**Table of work function and mean nearest-neighbour distance for films that contain potassium**

This page collects 13 films that contain potassium together with their work function and mean nearest-neighbour distance, which we calculated with PBE using VASP 6.6.1.

| crystal | crystal structure | film | work function (eV) | mean nearest-neighbour distance (Å) |
|---|---|---|---|---|
| KNiS2(001) | C2/c | 7.6 Å | 4.857 | 2.36 |
| KNi2S2(101) | I4/mmm | 7.3 Å | 4.184 | 2.39 |
| KAg3Se2(100) | C2/m | 22.6 Å | 4.105 | 2.79 |
| K2CuAs(010) | Cmcm | 15.2 Å | 2.624 | 2.81 |
| KLaAl8(010) | C2/m | 6.6 Å | 3.707 | 2.81 |
| KSb(010) | P2_1/c | 17.7 Å | 3.176 | 3.21 |
| KPb2(110) | – | 11 Å, Pb at the surface | 4.284 | 3.28 |
| KHg2(110) | Imma | 11.2 Å | 2.760 | 3.29 |
| KMg2(110) | – | 11 Å, Mg at the surface | 3.139 | 3.70 |
| K3In(111) | – | 12 Å, In at the surface | 2.294 | 3.92 |
| K3Na(111) | – | 12 Å, Na at the surface | 2.256 | 4.19 |
| Cs2K(110) | – | 11 Å, Cs at the surface | 2.209 | 4.54 |
| CsK3(111) | – | 12 Å, Cs at the surface | 1.822 | 4.54 |

- The largest work function in the table belongs to KNiS2(001) (4.857 eV), and the smallest to CsK3(111) (1.822 eV).
- The mean nearest-neighbour distance and the work function broadly move in opposite directions here, with a larger mean nearest-neighbour distance typically paired with a smaller work function.
- One exception to this is KPb2(110), which has a larger mean nearest-neighbour distance than K2CuAs(010) (3.28 Å against 2.81 Å), yet its work function of 4.284 eV is larger than the 2.624 eV of K2CuAs(010).
- A similar mean nearest-neighbour distance does not guarantee a similar work function, as KPb2(110) and KHg2(110) show. Their mean nearest-neighbour distance values are 3.28 Å and 3.29 Å, but their work function values are 4.284 eV and 2.760 eV.